I calculated the bulk modulus and elastic constant C44 of 17 crystals of three elements with PET-OMat-S+D3(BJ) in UPET. The results are in the table.

```
crystal,bulk modulus (GPa),C44 (GPa)
NbRuAs (half-Heusler),185.9,74
Al4SbAs3 (P-43m),67.3,46
Ga3In2N5 (R3m),148.1,68
Sr3SbCl3 (Pm-3m),29.4,12
In2SbAs (P3m1),45.3,15
Mg4Te3Se (P3m1),39.2,9
InBN2 (P-4m2),207.6,116
HfSn2S6 (R-3),41.1,12
LiInC (half-Heusler),90.9,56
CsHgSb (P6_3/mmc),21.1,9
Mg3Te2Se (P3m1),40.2,10
MoSeS (P-3m1),55.5,13
NbRuSb (half-Heusler),188.4,65
Bi2TeSe (P3m1),41.7,28
HfSnS4 (P3m1),37.4,6
Si3Ge3N8 (P-6),202.2,75
TaInC2 (P6_3mc),150.1,32
```

Of the crystals in the table, InBN2 has the highest elastic constant C44, 116 GPa, and HfSnS4 the lowest elastic constant C44, 6 GPa. In most cases, the crystal with the higher elastic constant C44 also has the higher bulk modulus. Not every pair follows the tendency. Sr3SbCl3 has a higher elastic constant C44 than Mg4Te3Se (12 GPa against 9 GPa), yet its bulk modulus of 29.4 GPa is lower than the 39.2 GPa of Mg4Te3Se. Likewise, the elastic constant C44 of LiInC is higher than that of TaInC2 (56 GPa and 32 GPa), yet its bulk modulus is lower, with 90.9 GPa for LiInC and 150.1 GPa for TaInC2. The 3 crystals that contain nitrogen have a mean elastic constant C44 of 86 GPa. For the others the mean is 28 GPa.